## Results for Fermi velocity, lattice parameter a, density and density of states near the Fermi level of crystals with the fcc structure

In the table that follows, 13 crystals with the fcc structure are listed together with their Fermi velocity, lattice parameter a, density and density of states near the Fermi level, as calculated with rSCAN in GPAW 26.7.0.

```
crystal  mean Fermi velocity (×10⁵ m/s)   a (Å)  density (g/cm³)  DOS within 0.2 eV of the Fermi level (states/eV per atom)
Ti                                 3.51  4.0978             4.62                                                        1.6
Ni                                 3.51  3.4792             9.26                                                        1.3
Pt                                 4.22  3.9463            21.08                                                        1.8
W                                  4.65  4.0152            18.86                                                        1.3
Co                                 5.18  3.5115             9.04                                                        0.7
Nb                                 5.19  4.2041             8.30                                                        1.4
Ta                                 5.85  4.2078            16.13                                                        1.1
Rh                                 6.21  3.8126            12.33                                                        1.3
Cu                                11.58  3.5797             9.20                                                        0.3
Sb                                14.04  4.7772             7.42                                                        0.7
Au                                14.33  4.1402            18.44                                                        0.3
Ag                                14.71  4.1057            10.35                                                        0.3
In                                15.14  4.7135             7.28                                                        0.4
```

Although Co and Nb hardly differ in the Fermi velocity, at 5.18 ×10⁵ m/s and 5.19 ×10⁵ m/s, a clear difference is seen in the density of states near the Fermi level, at 0.7 states/eV per atom and 1.4 states/eV per atom. A tendency is seen for the density of states near the Fermi level to decrease as the Fermi velocity increases: crystals with a higher Fermi velocity mostly show a lower density of states near the Fermi level. An exception is provided by Rh and Co. The Fermi velocity is higher for Rh, at 6.21 ×10⁵ m/s compared with 5.18 ×10⁵ m/s, yet the density of states near the Fermi level of Rh is higher, at 1.3 states/eV per atom compared with 0.7 states/eV per atom. A further exception is provided by Nb and Ni. The higher Fermi velocity is found for Nb (5.19 ×10⁵ m/s against 3.51 ×10⁵ m/s), yet its density of states near the Fermi level of 1.4 states/eV per atom is higher than the 1.3 states/eV per atom obtained for Ni.